### Results for barium vacancies in crystals that contain oxygen: outward shift of the neighbours and maximum shift of a host atom

The values of outward shift of the neighbours and maximum shift of a host atom shown here for 11 barium vacancies in crystals that contain oxygen were obtained from calculations with PBEsol, run in the unnamed plane-wave code.

```
crystal,crystal structure,defect,mean outward shift of neighbours (Å),max. shift of a host atom (Å)
BaRuO3,P6_3/mmc,"Ba vacancy (site 2 of 2), cell of 39 atoms",0.02,0.14
Ba3MgTaNbO9,P3m1,"Ba vacancy (site 2 of 3), cell of 29 atoms",0.03,0.10
Ba2TiSnO6,Fm-3m,"Ba vacancy, cell of 29 atoms",0.05,0.09
Ba2HfTiO6,Fm-3m,"Ba vacancy, cell of 39 atoms",0.07,0.07
Ba2ScPbO6,Fm-3m,"Ba vacancy, cell of 29 atoms",0.11,0.17
Ba2SiO4,Pnma,"Ba vacancy (20-fold site), cell of 27 atoms",0.11,0.24
Ba3ZrSn2O9,P-3m1,"Ba vacancy (site 2 of 2), cell of 44 atoms",0.12,0.15
BaZrO3,cubic perovskite,"Ba vacancy, cell of 39 atoms",0.13,0.13
Ba3In2SeO5,P4/mmm,"Ba vacancy (12-fold site), cell of 32 atoms",0.16,0.37
Ba2LaTaO6,R-3,"Ba vacancy, cell of 39 atoms",0.37,0.37
BaScIO2,Cmcm,"Ba vacancy, cell of 29 atoms",0.38,1.29
```

- In outward shift of the neighbours, the table spans from the Ba vacancy in BaRuO3, at 0.02 Å, up to the Ba vacancy in BaScIO2, at 0.38 Å.
- In most pairs of crystals, the one with the larger outward shift of the neighbours also has the larger maximum shift of a host atom.
- The tendency does not hold for the Ba vacancy in Ba2HfTiO6 and the Ba vacancy in BaRuO3. Although the outward shift of the neighbours of the Ba vacancy in Ba2HfTiO6 is larger (0.07 Å compared with 0.02 Å), its maximum shift of a host atom of 0.07 Å is smaller than the 0.14 Å of the Ba vacancy in BaRuO3.